Table of longitudinal speeds of sound for crystals of space group I-4m2

For 20 crystals of space group I-4m2, the longitudinal speeds of sound were calculated with PET-MAD-S 1.6 using UPET. The values are given below. The column with the mean atomic mass is derived from the formula, not from the calculated results.

| crystal | mean atomic mass (u) | longitudinal speed of sound (km/s) |
|---|---|---|
| MgHg4Te3Se2 | 137 | 2.9 |
| In2CuBiSe2 | 110 | 3.4 |
| Cd4HgSe5 | 105 | 3.4 |
| In3Sb2P | 103 | 3.9 |
| Cd5TeSe4 | 101 | 3.5 |
| GaSb | 96 | 3.8 |
| MgZn4Te5 | 92 | 3.7 |
| ZnCd2Se3 | 88 | 3.8 |
| VWC | 82 | 5.8 |
| AlIn2SbP2 | 73 | 4.7 |
| Al8Sb4As3P | 60 | 5.2 |
| AlGa2As2P | 58 | 5.4 |
| GaIn2N3 | 57 | 6.0 |
| Y2ScInN4 | 49 | 7.3 |
| Al5As4P | 47 | 6.0 |
| AlB2As3 | 46 | 6.6 |
| Al2GaAsP2 | 43 | 6.3 |
| Al2BAs2P | 41 | 6.7 |
| TiSi4C5 | 22 | 10.4 |
| CaMgHN | 20 | 7.6 |

Longitudinal speed of sound and mean atomic mass run roughly against each other: the crystals with a higher longitudinal speed of sound mostly have a lower mean atomic mass. An exception is found for In3Sb2P and MgZn4Te5: In3Sb2P has the higher longitudinal speed of sound of the two (3.9 km/s against 3.7 km/s), yet its mean atomic mass is higher (103 u against 92 u).

This is also observed for Y2ScInN4 and Al2GaAsP2. Here, Y2ScInN4 is found to have the higher longitudinal speed of sound of the two (7.3 km/s, against 6.3 km/s for Al2GaAsP2), but a mean atomic mass of 49 u, which is higher than the 43 u of Al2GaAsP2. The 5 crystals that contain selenium have a mean longitudinal speed of sound of 3.4 km/s. For the remaining crystals it is 6.0 km/s.